We report calculated band gap and Poisson's ratio for 13 crystals of four elements. Calculations used r2SCAN in the unnamed plane-wave code.

```
crystal       structure  band gap (eV)  Poisson's ratio
TiCrSiC3           P3m1            0.0           0.3904
Ca2MgHg3O6         C2/m            2.7           0.3878
MgIn4HgS8         F-43m            1.4           0.3443
ZnCd3Te2Se2        Fmm2            1.0           0.3417
Sc2AlIn3N6           Cm            1.6           0.3332
Sc7Ga5Ge6O30         P1            4.0           0.3201
FeCoRuGe           P3m1            0.0           0.3071
HfPdRuSi2         I-4m2            0.0           0.3028
Sc2Ga4FeGe2      I4/mmm            0.0           0.2859
AlIn2BP4             Cm            0.5           0.2710
AlGa2In3Sb6        C222            0.3           0.2637
MgGaInTe4           I-4            1.8           0.2607
ZrAl2W3C2          P3m1            0.0           0.2475
```

The data give no consistent trend linking Poisson's ratio to band gap. The Poisson's ratio averages 0.2788 over the 4 entries that contain aluminium and 0.3268 over all other entries.